Crystals of three elements and their computed volume per atom and density

The values of volume per atom and density below were calculated, not measured. They cover 14 crystals of three elements and were obtained with r2SCAN+rVV10 in VASP 6.6.1. Unlike the other columns, the mean atomic mass follows from the formula and was not calculated.

| crystal | volume per atom (Å³) | mean atomic mass (u) | density (g/cm³) |
|---|---|---|---|
| BaTeH6 (Fm-3m) | 23.3 | 33.9 | 2.41 |
| SiGeS4 (Cmmm) | 18.5 | 38.2 | 3.43 |
| Mg2GeSe3 (R-3m) | 26.0 | 59.7 | 3.81 |
| BaTeH6 (R-3) | 14.1 | 33.9 | 3.99 |
| MgPbS3 (cubic perovskite) | 26.3 | 65.5 | 4.13 |
| CaAgI3 (cubic perovskite) | 37.2 | 105.7 | 4.72 |
| NaHgI3 (cubic perovskite) | 41.3 | 120.9 | 4.86 |
| Mg3PbO4 (Pm) | 13.7 | 43.0 | 5.20 |
| GaPdH5 (P4/mmm) | 8.2 | 25.9 | 5.24 |
| BaTiO3 (P4mm) | 12.9 | 46.6 | 5.99 |
| GeSb2Te4 (I422) | 32.5 | 118.1 | 6.03 |
| BaTiO3 (cubic perovskite) | 12.8 | 46.6 | 6.06 |
| PtTeSe3 (cubic perovskite) | 23.8 | 111.9 | 7.83 |
| AuBF4 (P4/mmm) | 9.9 | 47.3 | 7.92 |

The volume per atom ranges from 8.2 Å³ for GaPdH5 to 41.3 Å³ for NaHgI3. On the whole, the volume per atom follows the mean atomic mass upward. One exception involves AuBF4 and BaTeH6 (Fm-3m). Of the two, AuBF4 has the higher mean atomic mass, 47.3 u to 33.9 u. Its volume per atom, at 9.9 Å³, is smaller than the 23.3 Å³ of BaTeH6 (Fm-3m). The mean volume per atom is 13.1 Å³ among the 3 crystals that contain oxygen. It is 23.7 Å³ among the others.